For this table we took 11 point defects in crystals that contain zirconium and ran r2SCAN calculations in GPAW 26.7.0 to get their distance to the site's neighbours and density of states near the Fermi level.

```
crystal      crystal structure                                              defect  mean distance to neighbours (Å)  DOS within 0.4 eV of the Fermi level (states/eV per atom)
Zr10AlGaSn6              P-31m                                              10% Hf                            3.027                                                        0.6
ZrV2               cubic Laves                                              25% Ti                            3.015                                                        1.7
LaZr3Si4                    Pm  16.7% Nb, −0.75% biaxial strain in the (001) plane                            2.765                                                        0.4
Zr2TiPdSi4                  Pm                                              25% Ga                            2.736                                                        0.5
ZrTi2TaSi8                Pmm2                                            12.5% Sb                            2.704                                                        0.4
ZrHf2TiN4                 P2/m                                               25% O                            2.348                                                        0.3
Zr5HfN6                  P-6m2                                             16.7% B                            2.336                                                        0.3
ZrNbC2                    R-3m                                              25% Sc                            2.328                                                        0.3
Zr2HfTiN4               P4/mmm                                               25% W                            2.232                                                        0.4
ZrHf2Ti2N5                Imm2                                               20% C                            2.198                                                        0.3
ZrVC2                     R-3m                          Ta-doped, cell of 28 atoms                            2.196                                                        0.4
```

Zr10AlGaSn6 with 10% Hf stood out with the largest distance to the site's neighbours of the set, 3.027 Å, and Ta-doped ZrVC2 with the smallest distance to the site's neighbours, 2.196 Å. We saw distance to the site's neighbours follow density of states near the Fermi level in the main, so that a higher density of states near the Fermi level usually went with a larger distance to the site's neighbours. An exception we marked was Ta-doped ZrVC2. Its density of states near the Fermi level of 0.4 states/eV per atom was higher than the 0.3 states/eV per atom of ZrHf2TiN4 with 25% O, but its distance to the site's neighbours of 2.196 Å came out smaller than the 2.348 Å of ZrHf2TiN4 with 25% O. Another case like that was Zr2HfTiN4 with 25% W versus Zr5HfN6 with 16.7% B. The density of states near the Fermi level of Zr2HfTiN4 with 25% W came out at 0.4 states/eV per atom and that of Zr5HfN6 with 16.7% B at 0.3 states/eV per atom, so Zr2HfTiN4 with 25% W was ahead there, but the distance to the site's neighbours of Zr2HfTiN4 with 25% W was smaller at 2.232 Å, compared with 2.336 Å for Zr5HfN6 with 16.7% B.